Maximum zone-centre phonon frequency without LO shift, formation energy, mean nearest-neighbour distance and minimum optical phonon frequency for a set of crystals of four elements

Below are the maximum zone-centre phonon frequency without LO shift, formation energy, mean nearest-neighbour distance and minimum optical phonon frequency of 13 crystals of four elements. The values are results of MACE-MPA-0 calculations carried out with MACE.

```
crystal              max. phonon at Γ, no LO shift (cm⁻¹)  formation energy (eV/atom)  mean nearest-neighbour distance (Å)  min. optical phonon at Γ (cm⁻¹)
ZrNbSiC (R3m)                                       467.2                     −0.5982                                 2.37                              126
Zr3Al3NiCu2 (P-62m)                                 308.3                     −0.5282                                 2.59                              110
BaFe2SbP (I4mm)                                     356.8                     −0.4959                                 2.49                               99
CoNiCuSn (P2_1/m)                                   218.9                     −0.0101                                 2.57                               86
Zr2Hf4NbN7 (C2/m)                                   508.1                     −1.6994                                 2.23                               86
SrSnCO (P3m1)                                       461.9                     −0.7432                                 2.20                               75
Hf2CoAuSn2 (R3m)                                    227.4                     −0.4711                                 2.62                               75
CoAgPtRu (Pmmm)                                     208.6                      0.3707                                 2.71                               71
ZnHg3Se2S2 (Cm)                                     254.0                     −0.3028                                 2.51                               22
Na4SrCO (P-6m2)                                     390.8                      0.0951                                 2.46                             −104
KSc2TaO6 (P4mm)                                     758.7                     −3.0114                                 2.08                             −120
La2YAlO6 (P3m1)                                     691.5                     −3.1979                                 2.21                             −186
Lu2YScO6 (R32)                                      621.4                     −3.5707                                 2.10                             −226
```

Of all crystals in the table, CoAgPtRu has the largest mean nearest-neighbour distance, at 2.71 Å. KSc2TaO6 has the smallest, at 2.08 Å. Crystals with a higher maximum zone-centre phonon frequency without LO shift mostly have a smaller mean nearest-neighbour distance. Zr2Hf4NbN7 has a higher maximum zone-centre phonon frequency without LO shift than SrSnCO (508.1 cm⁻¹ against 461.9 cm⁻¹), but its mean nearest-neighbour distance is larger (2.23 Å against 2.20 Å). In the table of phonon frequencies, a negative value denotes an imaginary frequency. An imaginary frequency indicates that the structure is not stable in this form.